Maximum zone-centre phonon frequency without LO shift, effective hole mass and formation energy for a set of crystals of space group P-4m2

Here are the maximum zone-centre phonon frequency without LO shift, effective hole mass and formation energy for 9 crystals of space group P-4m2. All values were calculated with LDA, using VASP.

| crystal | max. phonon at Γ, no LO shift (cm⁻¹) | hole mass (mₑ) | formation energy (eV/atom) |
|---|---|---|---|
| YTaO4 | 682 | 1.29 | -3.505 |
| LuTaO4 | 691 | 1.28 | -3.589 |
| ScTaO4 | 697 | 1.15 | -3.497 |
| CsKCdSe2 | 156 | 1.01 | -0.657 |
| InBN2 | 897 | 0.33 | -0.303 |
| CdZnS2 | 317 | 0.30 | -0.769 |
| Al2AsP | 419 | 0.28 | -0.530 |
| B2PN | 917 | 0.25 | -0.484 |
| Al2SbP | 389 | 0.24 | -0.302 |

Of all the crystals here, B2PN has the highest maximum zone-centre phonon frequency without LO shift (917 cm⁻¹), while CsKCdSe2 has the lowest (156 cm⁻¹). Comparing the maximum zone-centre phonon frequency without LO shift with the effective hole mass, there is no clear relation between them for this set of crystals.